# Values of formation energy, minimum direct gap and volume per atom calculated for crystals that contain lead

Listed below are the formation energy, minimum direct gap and volume per atom of 10 crystals that contain lead, as calculated with RPBE using VASP.

| crystal | structure | formation energy (eV/atom) | minimum direct gap (eV) | volume per atom (Å³) |
|---|---|---|---|---|
| Pb7Se3S4 | R-3m | -0.513 | 0.7 | 29.4 |
| TiAl2PbO6 | I-42m | -2.169 | 1.5 | 10.7 |
| CsPbIF2 | Pmmm | -2.001 | 3.1 | 34.3 |
| ZrHfPb2O6 | R3m | -2.393 | 3.2 | 15.2 |
| SrTi2PbO6 | Fm-3m | -2.541 | 1.8 | 12.7 |
| Pb2TeSe | P3m1 | -0.425 | 1.4 | 43.1 |
| ZrHfPb2O6 | P4mm | -2.383 | 2.5 | 15.2 |
| Pb7Se3S4 | R3m | -0.513 | 0.7 | 29.4 |
| PbTe | rock salt | -0.432 | 1.0 | 36.6 |
| ZrHfPb2O6 | P4/mmm | -2.352 | 2.4 | 14.8 |

The volume per atom ranges from 10.7 Å³ for TiAl2PbO6 to 43.1 Å³ for Pb2TeSe. In general, a larger volume per atom is accompanied by a higher formation energy.

Counter to this tendency, the formation energy of ZrHfPb2O6 (R3m) (-2.393 eV/atom) is lower than that of TiAl2PbO6 (-2.169 eV/atom), even though the volume per atom of ZrHfPb2O6 (R3m) is larger (15.2 Å³ vs 10.7 Å³). A mean volume per atom of 13.7 Å³ is obtained for the 5 crystals that contain oxygen, compared with 34.6 Å³ for the rest.